The table below gives the distance to the site's neighbours and change in volume per atom for 9 point defects in crystals that contain arsenic. All numbers come from PBEsol calculations run in VASP.

| crystal | crystal structure | defect | mean distance to neighbours (Å) | change in volume (%) |
|---|---|---|---|---|
| Ga2AsP | Cm | 16.7% Sn | 2.6086 | 4.93 |
| KHgAs | P6_3/mmc | 25% Sn | 2.7036 | 4.82 |
| Al2Ga2InAs5 | R3m | 25% Sn | 2.6877 | 3.51 |
| WMoAs2P2 | Cm | 8.33% Te | 2.6301 | 1.33 |
| Ca2Y2As2C | P-6m2 | 12.5% Se | 2.9670 | -0.06 |
| Ga2InSbAs2 | Imm2 | 25% Si, −1% biaxial strain in the (001) plane | 2.4609 | -0.20 |
| AlIn4As5 | R3m | 6.67% Si | 2.5520 | -0.45 |
| FeAs2 | Pnnm | S-doped, cell of 24 atoms | 2.3046 | -0.56 |
| Ga5InSb4As2 | P3m1 | Si-doped, cell of 36 atoms | 2.4530 | -0.68 |

In most cases, a larger distance to the site's neighbours goes with a larger change in volume per atom. Comparing Ca2Y2As2C with 12.5% Se and Ga2AsP with 16.7% Sn shows an exception. The distance to the site's neighbours is larger for Ca2Y2As2C with 12.5% Se (2.9670 Å) than for Ga2AsP with 16.7% Sn (2.6086 Å). The change in volume per atom, however, is smaller for Ca2Y2As2C with 12.5% Se (-0.06 %) than for Ga2AsP with 16.7% Sn (4.93 %). The largest change in volume per atom in the table belongs to Ga2AsP with 16.7% Sn (4.93 %). The smallest change in volume per atom belongs to Si-doped Ga5InSb4As2 (-0.68 %).